Crystals of three elements: Young's modulus, longitudinal speed of sound, band gap and transverse speed of sound

This table collects calculated Young's modulus, longitudinal speed of sound, band gap and transverse speed of sound for 10 crystals of three elements. The calculations were carried out in VASP 6.6.1 with MS2.

| crystal | Young's modulus (GPa) | longitudinal speed of sound (km/s) | band gap (eV) | transverse speed of sound (km/s) |
|---|---|---|---|---|
| ZrPdSn (half-Heusler) | 164 | 5.11 | 0.47 | 2.8 |
| ScInN2 (P4/mmm) | 308 | 7.47 | 0.60 | 4.4 |
| ZrPtSn (half-Heusler) | 187 | 4.84 | 1.01 | 2.6 |
| CsCdCl3 (cubic perovskite) | 42 | 3.74 | 2.24 | 2.0 |
| CsPbCl3 (cubic perovskite) | 27 | 3.08 | 2.22 | 1.6 |
| CsSnCl3 (cubic perovskite) | 27 | 3.30 | 0.84 | 1.7 |
| CsGeCl3 (cubic perovskite) | 31 | 3.38 | 1.00 | 1.9 |
| Ca3GeAs (Pm-3m) | 53 | 4.81 | 0.00 | 2.8 |
| Sc3InN4 (Pm-3m) | 356 | 8.64 | 0.66 | 5.2 |
| ScIn3N4 (Pm-3m) | 272 | 6.63 | 0.21 | 3.8 |

Sc3InN4 comes out with the highest transverse speed of sound in the table, 5.2 km/s, whilst CsPbCl3 has the lowest transverse speed of sound, 1.6 km/s. Crystals whose transverse speed of sound is higher mostly turn out to have a higher longitudinal speed of sound as well. Ca3GeAs goes against this. Its transverse speed of sound is higher than that of ZrPtSn (2.8 km/s against 2.6 km/s), yet its longitudinal speed of sound is lower (4.81 km/s against 4.84 km/s). Averaged over the 3 crystals that contain indium, the transverse speed of sound is 4.5 km/s, compared with 2.2 km/s for the rest. The series CsGeCl3 1.9 km/s, CsSnCl3 1.7 km/s, CsPbCl3 1.6 km/s replaces one element by the next one down the same group, and the transverse speed of sound decreases every time.